Calculated degree of spin polarisation near the Fermi level, density of states near the Fermi level and maximum atomic spin moment of crystals of space group P-62m that contain phosphorus

The degree of spin polarisation near the Fermi level, density of states near the Fermi level and maximum atomic spin moment reported here for 6 crystals of space group P-62m that contain phosphorus are calculated values. I obtained them with PBE, as implemented in SIESTA, and list them in the table. The crystal structures were relaxed beforehand with PBEsol. The mean atomic mass is given for reference and comes from the chemical formula, not from any calculation.

```
crystal	mean atomic mass (u)	degree of spin polarisation (%)	DOS within 0.2 eV of the Fermi level (states/eV per atom)	max. spin moment of an atom (μB)
CrGaP	51	1.50	0.71	0.81
MnCuP	50	22.43	0.73	1.99
MnAuP	94	31.60	0.76	3.64
MnAgP	65	33.85	0.90	3.77
MnCoP	48	34.52	0.52	2.73
MnNiP	48	62.35	0.62	2.40
```

Crystals with a higher mean atomic mass tend to have a higher density of states near the Fermi level as well, although the trend is not strict. I find a departure from this tendency in CrGaP and MnCuP. The mean atomic mass is 51 u for CrGaP and 50 u for MnCuP, so it is higher for CrGaP, yet the density of states near the Fermi level of CrGaP, 0.71 states/eV per atom, is lower than the 0.73 states/eV per atom of MnCuP. In this set, the density of states near the Fermi level is highest for MnAgP and lowest for MnCoP, at 0.90 states/eV per atom and 0.52 states/eV per atom respectively.